## Screening results: band gap, maximum atomic spin moment and electron affinity for single layers

Here are 7 single layers with their band gap, maximum atomic spin moment and electron affinity. Every value was computed with PBE, and the runs were done in PySCF 2.15.1. The crystal structures were relaxed beforehand with PBEsol.

| crystal | band gap (eV) | max. spin moment of an atom (μB) | electron affinity (eV) |
|---|---|---|---|
| CrBr3 | 1.75 | 3.18 | 4.526 |
| MnBiSbTe4 | 0.54 | 4.62 | 3.902 |
| MnBi2Se4 | 0.66 | 4.69 | 4.448 |
| MnBi2Te4 | 0.73 | 4.64 | 3.919 |
| CrCl3 | 2.01 | 3.10 | 4.546 |
| CrBr2Cl | 1.75 | 3.15 | 4.553 |
| MnBi2S4 | 0.90 | 4.71 | 4.596 |

There is a general tendency for a larger band gap to come with a larger electron affinity, with some exceptions. An exception to this trend shows up with MnBi2S4 and CrCl3. Although MnBi2S4 has the larger electron affinity of the two (4.596 eV against 4.546 eV), its band gap is smaller, at 0.90 eV against 2.01 eV. Splitting the table helps here: crystals that contain chromium (3 of them) average 4.542 eV in electron affinity, the remaining ones 4.216 eV.